Results for films that contain tellurium: band gap, electron affinity and ionisation energy

Calculations with r2SCAN in the unnamed code provided the band gap, electron affinity and ionisation energy of 12 films that contain tellurium, which are listed in the table below. The structures were taken from an earlier relaxation with PBE.

| crystal | crystal structure | film | band gap (eV) | electron affinity (eV) | ionisation energy (eV) |
|---|---|---|---|---|---|
| Pb4TeSeS2(11-20) | R3m | 8.8 Å | 1.540 | 3.38 | 4.9 |
| Sn4PbTe4Se(110) | I4mm | 6.4 Å | 0.744 | 3.47 | 4.2 |
| Cd5Te4Se(010) | R3m | 9.3 Å | 1.728 | 3.93 | 5.7 |
| GeSn2Te2Se(11-20) | P3m1 | 8.7 Å | 0.897 | 4.00 | 4.9 |
| Cd2HgTe2Se(010) | Imm2 | 6.9 Å | 1.365 | 4.08 | 5.4 |
| HgTe(10-10) | P3_221 | 5.5 Å | 0.422 | 4.11 | 4.5 |
| Sc2GeTe3Se(100) | Imm2 | 14.5 Å | 0.672 | 4.20 | 4.9 |
| PtTeSe(11-20) | P3m1 | 3.9 Å | 0.662 | 4.20 | 4.9 |
| AuGe2SbTe5(11-20) | P3m1 | 8.6 Å | 0.462 | 4.37 | 4.8 |
| ReMoTe2S2(110) | Imm2 | 10.2 Å | 0.231 | 4.47 | 4.7 |
| LiGaTe2(11-20) | R3m | 15.4 Å | 0.733 | 4.63 | 5.4 |
| PdTe2(001) | Pa-3 | 6.8 Å | 0.267 | 4.79 | 5.1 |

The largest electron affinity in the table belongs to PdTe2(001) (4.79 eV), the smallest to Pb4TeSeS2(11-20) (3.38 eV). A crystal with a larger band gap usually has a smaller electron affinity, with some exceptions.

The trend does not hold for LiGaTe2(11-20) and HgTe(10-10). Although the band gap of LiGaTe2(11-20) is larger, at 0.733 eV compared with 0.422 eV, its electron affinity is larger: 4.63 eV against 4.11 eV. A mean electron affinity of 3.89 eV is found for the 7 crystals that contain selenium, compared with 4.47 eV for the rest. Sn4PbTe4Se(110) and LiGaTe2(11-20) differ little in band gap (0.744 eV and 0.733 eV) but markedly in electron affinity (3.47 eV and 4.63 eV).